Entries: 11 crystals that contain silver. Columns: volumes per atom, as calculated with PBE+D3 in CP2K 2026.2. The mean atomic mass follows directly from the formula and is not a calculated value.

| crystal | structure | mean atomic mass (u) | volume per atom (Å³) |
|---|---|---|---|
| AgInTe2 | I-42d | 119 | 34.0 |
| GaAgTe2 | Ama2 | 108 | 31.2 |
| InAgSe2 | I-42d | 95 | 27.9 |
| GaAgSe2 | Ama2 | 84 | 25.2 |
| Ag2Te | I4/mmm | 114 | 24.9 |
| AgSb | WC type | 115 | 23.1 |
| AgGaS2 | Ama2 | 60 | 21.7 |
| AgGaS2 | I-42d | 60 | 21.4 |
| CuAgAs2S2 | Pmn2_1 | 64 | 21.2 |
| NaLi2AgS2 | P-4m2 | 35 | 18.1 |
| GaAg | WC type | 89 | 16.9 |

The volume per atom spans 16.9 Å³ (GaAg) to 34.0 Å³ (AgInTe2). In most cases a higher mean atomic mass comes with a larger volume per atom.

GaAg and AgGaS2 (Ama2) run against this: GaAg has the higher mean atomic mass (89 u against 60 u), yet its volume per atom is smaller, 16.9 Å³ against 21.7 Å³. InAgSe2 and AgSb give one more exception. Although the mean atomic mass of AgSb is higher (115 u compared with 95 u), the volume per atom of AgSb is smaller: 23.1 Å³ compared with 27.9 Å³ for InAgSe2. Averaged over the 3 crystals that contain tellurium, the volume per atom is 30.0 Å³, against 21.9 Å³ for the remaining ones.